Poisson's ratio and elastic constant C11 of crystals of space group R3m that contain sulfur

Here are the Poisson's ratio and elastic constant C11 I got for 11 crystals of space group R3m that contain sulfur. All values were calculated in the unnamed plane-wave code with PBEsol.

| crystal | Poisson's ratio | C11 (GPa) |
|---|---|---|
| Mg2Zn3SeS4 | 0.334 | 102.56 |
| In4CdSb4S | 0.306 | 74.28 |
| Zn3Be2SeS4 | 0.289 | 131.61 |
| NaMoSO | 0.267 | 216.16 |
| AlGa3Cd4As4S4 | 0.305 | 108.60 |
| AgSbS2 | 0.390 | 81.18 |
| Hg5Se4S | 0.375 | 77.39 |
| Zn2Cd2TeS3 | 0.359 | 85.60 |
| Cd3HgSe3S | 0.369 | 79.52 |
| Zn2Cd3Te3S2 | 0.347 | 72.29 |
| ZnBe3SeS3 | 0.254 | 155.42 |

The Poisson's ratio and the elastic constant C11 tended to move in opposite directions: where the Poisson's ratio was higher, the elastic constant C11 was mostly lower. AgSbS2 and Zn2Cd3Te3S2 did not fit this. The Poisson's ratio of AgSbS2 was higher (0.390 against 0.347), but its elastic constant C11 was higher, 81.18 GPa against 72.29 GPa. The comparison of Zn2Cd2TeS3 with In4CdSb4S was one more case that did not follow the trend. The Poisson's ratio was higher for Zn2Cd2TeS3, at 0.359 compared with 0.306 for In4CdSb4S, yet the elastic constant C11 of Zn2Cd2TeS3 was higher, at 85.60 GPa compared with 74.28 GPa. The lowest Poisson's ratio belonged to ZnBe3SeS3 (0.254) and the highest Poisson's ratio to AgSbS2 (0.390).